The lattice parameter a and formation energy of crystals of space group Pnma that contain boron

For 16 crystals of space group Pnma that contain boron we have calculated the lattice parameter a and formation energy with PBE, using VASP, and the results are collected in the following table. Unlike the other columns, the mean atomic mass is not calculated but follows from the formula alone.

| crystal | a (Å) | formation energy (eV/atom) | mean atomic mass (u) |
|---|---|---|---|
| CoB | 5.160 | −0.404 | 34.87 |
| TbMnBC | 5.291 | −0.078 | 59.17 |
| TmMnB2 | 5.313 | −0.274 | 61.37 |
| PrVB2 | 5.597 | −0.042 | 53.37 |
| CoWB | 5.731 | −0.437 | 84.53 |
| VNiB2 | 5.851 | −0.524 | 32.81 |
| TiVB | 5.942 | −0.299 | 36.54 |
| TaCoB2 | 5.956 | −0.635 | 65.38 |
| VFeBC | 5.990 | −0.243 | 32.40 |
| TaNiB2 | 6.039 | −0.635 | 65.32 |
| NbNiB2 | 6.047 | −0.619 | 43.30 |
| BaMnPd3B | 6.090 | −0.304 | 87.06 |
| NdNiB2 | 6.097 | −0.320 | 56.14 |
| Tm2CoB2 | 6.227 | −0.210 | 83.68 |
| HoTmMnB2 | 6.508 | −0.101 | 82.08 |
| Tm2MnB2 | 6.538 | −0.111 | 82.88 |

Along the series VNiB2 −0.524 eV/atom, NbNiB2 −0.619 eV/atom, TaNiB2 −0.635 eV/atom, in which a single element moves down its group, the formation energy goes down with every step. For the crystals at hand, the formation energy does not follow the mean atomic mass in any recognisable way.